## Calculated minimum direct gaps for crystals of three elements

The table below lists the minimum direct gaps of 9 crystals of three elements, calculated with LDA in Quantum ESPRESSO 7.5. Structural relaxation was carried out separately, with r2SCAN+rVV10, prior to these calculations. Note on the columns: the mean atomic mass is obtained from the formula, not from the calculations.

```json
[
  {"crystal": "MoTeSe (P6_3mc)", "minimum direct gap (eV)": 1.2, "mean atomic mass (u)": 100.8},
  {"crystal": "WMo3Se8 (Pmm2)", "minimum direct gap (eV)": 1.2, "mean atomic mass (u)": 92.0},
  {"crystal": "Pb2TeSe (P2_1/m)", "minimum direct gap (eV)": 0.5, "mean atomic mass (u)": 155.2},
  {"crystal": "SnPb5O8 (P-1)", "minimum direct gap (eV)": 2.5, "mean atomic mass (u)": 91.6},
  {"crystal": "W3MoTe8 (Imm2)", "minimum direct gap (eV)": 0.9, "mean atomic mass (u)": 139.0},
  {"crystal": "SnSb2Te4 (R-3m)", "minimum direct gap (eV)": 0.2, "mean atomic mass (u)": 124.7},
  {"crystal": "GaBN2 (P-62m)", "minimum direct gap (eV)": 2.3, "mean atomic mass (u)": 27.1},
  {"crystal": "PbIF (P4/nmm)", "minimum direct gap (eV)": 1.6, "mean atomic mass (u)": 117.7},
  {"crystal": "GaB2N3 (Fmm2)", "minimum direct gap (eV)": 3.5, "mean atomic mass (u)": 22.2}
]
```

The mean atomic mass and the minimum direct gap tend to run in opposite directions: where the mean atomic mass is higher, the minimum direct gap is usually smaller. Compare PbIF and WMo3Se8: the mean atomic mass is 117.7 u for PbIF and 92.0 u for WMo3Se8, so PbIF has the higher mean atomic mass. Its minimum direct gap, however, is larger: 1.6 eV against 1.2 eV. The 4 crystals that contain tellurium have a mean minimum direct gap of 0.7 eV. The others have a mean of 2.2 eV.